Computed transverse speed of sound and lattice parameter a for crystals of space group Pm-3m that contain chlorine

Using UPET, I obtained the transverse speed of sound and lattice parameter a of 21 crystals of space group Pm-3m that contain chlorine at the PET-OMAD-S level. These calculated values are listed in the table.

| crystal | transverse speed of sound (km/s) | a (Å) |
|---|---|---|
| Rb4BrCl3 | 1.631 | 6.6281 |
| Rb4ClF3 | 1.895 | 5.9574 |
| K4Br3Cl | 1.778 | 6.4816 |
| K4Cl3F | 2.315 | 6.0881 |
| Na4BrCl3 | 2.414 | 5.6998 |
| Li4H3Cl | 4.870 | 4.4904 |
| KNa3Cl4 | 2.496 | 5.8182 |
| K4I3Cl | 1.476 | 6.8575 |
| Na4HCl3 | 2.826 | 5.5088 |
| CsK3Cl4 | 1.900 | 6.4713 |
| Li4I3Cl | 2.011 | 5.7447 |
| Rb3AgCl4 | 1.674 | 6.2763 |
| NaAg3Cl4 | 1.478 | 5.4722 |
| Na4Br3Cl | 2.061 | 5.8618 |
| Cs3KCl4 | 1.494 | 6.7809 |
| BaSr3Cl8 | 1.988 | 6.9951 |
| K3AgCl4 | 1.992 | 6.0153 |
| K4ClF3 | 2.491 | 5.6560 |
| Li4BrCl3 | 2.889 | 5.1652 |
| Cs4ClF3 | 1.514 | 6.2937 |
| Na4I3Cl | 1.682 | 6.2556 |

I find the highest transverse speed of sound for Li4H3Cl (4.870 km/s) and the lowest transverse speed of sound for K4I3Cl (1.476 km/s). On the whole, the lattice parameter a falls as the transverse speed of sound rises: where the transverse speed of sound is higher, the lattice parameter a is mostly smaller.

I find a departure from this tendency in K4Cl3F and NaAg3Cl4. The transverse speed of sound is 2.315 km/s for K4Cl3F and 1.478 km/s for NaAg3Cl4, so it is higher for K4Cl3F, yet the lattice parameter a of K4Cl3F, 6.0881 Å, is larger than the 5.4722 Å of NaAg3Cl4. The comparison of BaSr3Cl8 with Cs4ClF3 runs against the tendency too: the transverse speed of sound is higher for BaSr3Cl8 (1.988 km/s) than for Cs4ClF3 (1.514 km/s), but the lattice parameter a of BaSr3Cl8 (6.9951 Å) is larger than the 6.2937 Å I calculate for Cs4ClF3. Averaged over the 3 crystals that contain lithium, the transverse speed of sound is 3.257 km/s. For the other crystals the mean is 1.950 km/s.